The following data cover 8 crystals that contain fluorine. Their volume per atom and density were calculated with MACE-MPA-0, using MACE 0.3.16. The mean atomic mass is not a calculated result but follows from the formula.

| crystal | volume per atom (Å³) | density (g/cm³) | mean atomic mass (u) |
|---|---|---|---|
| AlGaF6 (R-3) | 11.96 | 3.656 | 26 |
| LiPtF6 (R-3) | 13.71 | 4.785 | 40 |
| LiRuF6 (R-3) | 14.40 | 3.200 | 28 |
| KHF2 (I4/mcm) | 14.44 | 2.245 | 20 |
| BaF2 (Pnma) | 18.80 | 5.161 | 58 |
| LuF3 (ReO3 type) | 19.16 | 5.025 | 58 |
| CsRbHfF6 (P3m1) | 19.95 | 4.726 | 57 |
| TlF (rock salt) | 22.87 | 8.109 | 112 |

Of the crystals listed, TlF has the largest volume per atom (22.87 Å³) and AlGaF6 the smallest volume per atom (11.96 Å³). Where the mean atomic mass is higher, the volume per atom is generally larger too. Compare LiPtF6 with KHF2: the mean atomic mass is 40 u for LiPtF6 and 20 u for KHF2, so higher for LiPtF6, whereas the volume per atom of LiPtF6, 13.71 Å³, is smaller than that of KHF2, 14.44 Å³.